The 8 crystals of space group Fm-3m that contain oxygen in the table were treated with WC in Quantum ESPRESSO, and their net spin moments per atom are given as calculated. All structures were first relaxed with r2SCAN and then used for these calculations. The mean atomic mass requires no calculation, since the formula alone fixes it.

```
crystal    net moment per atom (μB)  mean atomic mass (u)
Ba2MnWO6                       0.50                  60.9
Ba2MnTeO6                      0.50                  55.3
Ba2MnMoO6                      0.48                  52.2
Ba2FeMoO6                      0.40                  52.2
Ba2CoMoO6                      0.30                  52.6
NiWPb2O6                       0.20                  75.3
Sr2TiRuO6                      0.20                  42.0
Ba2WMoO6                       0.14                  65.0
```

The net spin moment per atom and the mean atomic mass show no clear relation in this table.